Table of change in volume per atom, maximum atomic spin moment, distance to the site's neighbours and maximum gap near the Fermi level for point defects in crystals that contain bismuth

Below are change in volume per atom, maximum atomic spin moment, distance to the site's neighbours and maximum gap near the Fermi level for 9 point defects in crystals that contain bismuth. Every value is a calculated result. The calculations used r2SCAN+D3(BJ) and were run in VASP 6.6.1.

| crystal | crystal structure | defect | change in volume (%) | max. spin moment of an atom (μB) | mean distance to neighbours (Å) | max. gap near the Fermi level (eV) |
|---|---|---|---|---|---|---|
| Bi2BrClO2 | P4mm | Pb-doped, cell of 24 atoms | 0.5 | 0.21 | 2.39 | 2.22 |
| BiSCl | Pnma | 12.5% P | 0.3 | 0.33 | 2.68 | 0.99 |
| CuBiSCl2 | Cmcm | 16.7% Zr | −0.8 | 0.63 | 2.70 | 0.40 |
| BiSbTeSe2 | R3m | 14.3% Ti | −0.8 | 0.83 | 2.76 | 0.68 |
| BiSBr | Pnma | Cd-doped, cell of 24 atoms | −0.9 | 0.38 | 2.77 | 1.75 |
| BiSeI | Pnma | S-doped, cell of 24 atoms | −1.4 | 0.45 | 2.79 | 1.25 |
| BiBr3 | C2/m | Pb-doped, cell of 32 atoms | −0.4 | 0.17 | 2.88 | 2.56 |
| Bi2S3 | R-3m | 4.76% Sb | 0.7 | 0.16 | 2.99 | 0.43 |
| BiSI | Pnma | Te-doped, cell of 24 atoms | −0.7 | 0.45 | 3.12 | 1.07 |

In this table, a larger change in volume per atom tends to go with a smaller maximum atomic spin moment. The tendency has exceptions. The tendency does not hold for every pair. For BiSbTeSe2 with 14.3% Ti, the change in volume per atom is larger than for S-doped BiSeI (−0.8 % and −1.4 %), but the maximum atomic spin moment is larger (0.83 μB and 0.45 μB).